Calculations with PBE in VASP gave change in volume per atom and distance to the site's neighbours for 13 phosphorus-doped crystals. The table collects the results.

```
crystal    crystal structure                                                               defect  change in volume (%)  mean distance to neighbours (Å)
TiSiC2                  P3m1                                            P-doped, cell of 36 atoms                   2.7                            2.339
GaAlN2                   R3m                                            P-doped, cell of 28 atoms                   4.8                            2.223
Zn2HgSeS2               P3m1                                            P-doped, cell of 36 atoms                  -1.4                            2.445
AlGaIn2O6              P-6m2                                            P-doped, cell of 30 atoms                   4.6                            2.284
MgZn2SeS2               P3m1  P-doped, +1.5% biaxial strain in the (0001) plane, cell of 24 atoms                   0.0                            2.370
ScAgS2                   R3m                                            P-doped, cell of 28 atoms                   0.3                            2.552
Sn2Pb3S5                C2/m                                            P-doped, cell of 30 atoms                  -1.3                            2.885
Si7Sn                  P-4m2                                            P-doped, cell of 32 atoms                  -0.8                            2.367
GeSn3O8                 Pmmm                                            P-doped, cell of 24 atoms                   6.6                            2.404
HfAg4S4                I-42m                                            P-doped, cell of 36 atoms                  -0.1                            2.480
Si3Sn2C5                P3m1                                            P-doped, cell of 30 atoms                   3.7                            2.260
GeSnTeS                  R3m                                            P-doped, cell of 28 atoms                  -2.7                            2.787
TaNbC2                 P-6m2                                            P-doped, cell of 32 atoms                   2.7                            2.355
```

In most pairs of crystals, the one with the larger distance to the site's neighbours has the smaller change in volume per atom. The tendency fails for P-doped GeSn3O8 and P-doped TiSiC2. The distance to the site's neighbours is 2.404 Å for P-doped GeSn3O8 and 2.339 Å for P-doped TiSiC2. The change in volume per atom is 6.6 % for P-doped GeSn3O8 and 2.7 % for P-doped TiSiC2, so that of P-doped GeSn3O8 is larger. The mean change in volume per atom is -0.9 % for crystals that contain sulfur. There are 6 of them. The remaining crystals average 3.5 %. Of the crystals in the table, P-doped GeSn3O8 has the largest change in volume per atom, at 6.6 %. The smallest change in volume per atom belongs to P-doped GeSnTeS, at -2.7 %.